On the density of states near the Fermi level and maximum atomic spin moment of films that contain cobalt

Each of the 11 films that contain cobalt in the table has been treated with AM05 in SIESTA 5.4.2, and the density of states near the Fermi level and maximum atomic spin moment given there are the results of these calculations. Before these calculations, all structures were relaxed with PBEsol.

| crystal | crystal structure | film | DOS within 0.2 eV of the Fermi level (states/eV per atom) | max. spin moment of an atom (μB) |
|---|---|---|---|---|
| MnCoNiPt(110) | – | 8 Å, Mn at the surface | 1.162 | 3.72 |
| CoGe(110) | CsCl type | 6.1 Å | 0.842 | 0.00 |
| Co5Pd(110) | P4/mmm | 3.6 Å | 1.220 | 1.91 |
| CoPd(111) | – | 8 Å, Pd at the surface | 0.869 | 1.72 |
| CoCu(100) | C2/m | 4.0 Å | 0.930 | 1.65 |
| FeCo3(001) | C2/c | 4.0 Å | 1.338 | 2.67 |
| VAlFeCo(110) | F-43m | 6.0 Å | 0.850 | 0.60 |
| Co2Ni(110) | I4/mmm | 8.6 Å | 1.323 | 1.83 |
| Fe2Co(010) | Fmmm | 7.9 Å | 0.935 | 2.71 |
| FeCo2Ni3(110) | P4mm | 5.2 Å | 1.452 | 3.01 |
| CoNi(10-10) | R-3m | 4.2 Å | 1.429 | 1.85 |

A higher density of states near the Fermi level generally goes along with a larger maximum atomic spin moment in this table. Counter to this trend, the density of states near the Fermi level of CoNi(10-10) (1.429 states/eV per atom) is higher than that of MnCoNiPt(110) (1.162 states/eV per atom), and yet the maximum atomic spin moment of CoNi(10-10) (1.85 μB) is smaller than that of MnCoNiPt(110) (3.72 μB). Within this set, FeCo2Ni3(110) shows the highest density of states near the Fermi level and CoGe(110) the lowest. Splitting the table, one finds a mean density of states near the Fermi level of 1.341 states/eV per atom among the 4 crystals that contain nickel and of 0.998 states/eV per atom among the others.